Here are 7 sheets that contain tellurium. For each one the table gives the mean nearest-neighbour distance, work function and band gap. These are calculated values, from PBE+D3(BJ) runs in Quantum ESPRESSO.

| crystal | form | mean nearest-neighbour distance (Å) | work function (eV) | band gap (eV) |
|---|---|---|---|---|
| In2Te3 | 2 layers | 2.93 | 5.2 | 0.00 |
| LaTe3 | 2 layers | 3.17 | 5.0 | 0.00 |
| SnTe2 | parallel, Te over a deeper Te | 2.98 | 4.9 | 0.00 |
| Ge2P2Te | turned 180°, P over P | 2.38 | 4.8 | 0.00 |
| SiTe2 | 2 layers | 2.71 | 4.7 | 0.00 |
| CuTe | 4 layers | 2.60 | 4.4 | 0.00 |
| B2TeS2 | turned 180°, S over B | 2.05 | 3.7 | 0.00 |

The largest mean nearest-neighbour distance belongs to LaTe3, with 3.17 Å. The smallest mean nearest-neighbour distance belongs to B2TeS2, with 2.05 Å. On the whole, a crystal with a larger work function also has a larger mean nearest-neighbour distance. This is a tendency, not a law. In2Te3 is an exception. Its work function is larger than that of LaTe3 (5.2 eV against 5.0 eV). Yet its mean nearest-neighbour distance is smaller: 2.93 Å against 3.17 Å.